Calculated values of the maximum atomic spin moment and density of states near the Fermi level are presented for 7 crystals of space group P3m1 that contain sulfur. The calculations were carried out with GPAW 26.7.0 at the LDA level. The calculations employ structures relaxed in advance with rev-vdW-DF2. The mean atomic mass is not a calculated quantity but follows directly from the chemical formula.

```
crystal   max. spin moment of an atom (μB)  DOS within 0.2 eV of the Fermi level (states/eV per atom)  mean atomic mass (u)
VWSe3S                                0.58                                                       0.44                    84
ZrVMoS6                               0.84                                                       0.40                    48
ZrNbVS6                               0.96                                                       0.48                    47
VSn2SeS5                              1.08                                                       0.25                    59
MnWSe2S2                              1.26                                                       0.37                    77
VSbS3                                 1.73                                                       0.35                    54
CrSbS3                                2.63                                                       0.46                    54
```

Within this set, the maximum atomic spin moment shows no evident dependence on the density of states near the Fermi level.

These calculations give no indication of whether each crystal can be synthesised, and some of them have so far been proposed only on paper.